For 8 crystals that contain bromine, the electronic permittivity and band gap were calculated with PBEsol using Quantum ESPRESSO 7.5, and the table gives the results.

\begin{tabular}{lrrr}
\hline
crystal & structure & electronic relative permittivity & band gap (eV) \\
\hline
Sr2BrN & R-3m & 5.12 & 1.85 \\
RbAuBr4 & P2\_1/c & 4.51 & 1.45 \\
NaBr & zinc blende & 2.35 & 4.14 \\
Cs2NaYBr6 & Fm-3m & 3.18 & 4.18 \\
Rb3BrCl2 & P-3m1 & 2.46 & 4.43 \\
Na3BrO & Pm-3m & 3.26 & 1.93 \\
Cs2NaLaBr6 & Fm-3m & 3.10 & 4.32 \\
Ca6As3BrCl2 & P31m & 5.22 & 1.72 \\
\hline
\end{tabular}

As the electronic permittivity increases, the band gap mostly decreases. The tendency fails for Cs2NaLaBr6 and NaBr. Although Cs2NaLaBr6 has the higher electronic permittivity, 3.10 against 2.35, its band gap of 4.32 eV is larger than the 4.14 eV of NaBr. A mean electronic permittivity of 2.97 holds for the 4 crystals that contain sodium. The remaining ones average 4.33.